# Table of degree of spin polarisation near the Fermi level and density of states near the Fermi level for crystals of space group Fmmm

The table lists the degree of spin polarisation near the Fermi level and density of states near the Fermi level of 7 crystals of space group Fmmm. All values were calculated with PBE in VASP 6.6.1.

```
crystal   degree of spin polarisation (%)  DOS within 0.2 eV of the Fermi level (states/eV per atom)
TiTaN2O                                88                                                       0.46
FePtB                                  37                                                       0.61
FeCoB                                  24                                                       0.77
Fe5Co2                                 19                                                       0.83
Fe2Pd                                  63                                                       0.88
Fe2Ru                                  17                                                       1.08
MnFe2Co2                               17                                                       1.37
```

Split the table into the 3 crystals that contain cobalt and the others. The mean degree of spin polarisation near the Fermi level is 20 % in the first group. It is 51 % in the second. The degree of spin polarisation near the Fermi level and the density of states near the Fermi level tend to move in opposite directions. This holds for most entries. Fe2Pd does not fit this pattern when set beside FeCoB. Its degree of spin polarisation near the Fermi level is higher, 63 % against 24 %. Its density of states near the Fermi level is higher, 0.88 states/eV per atom against 0.77 states/eV per atom.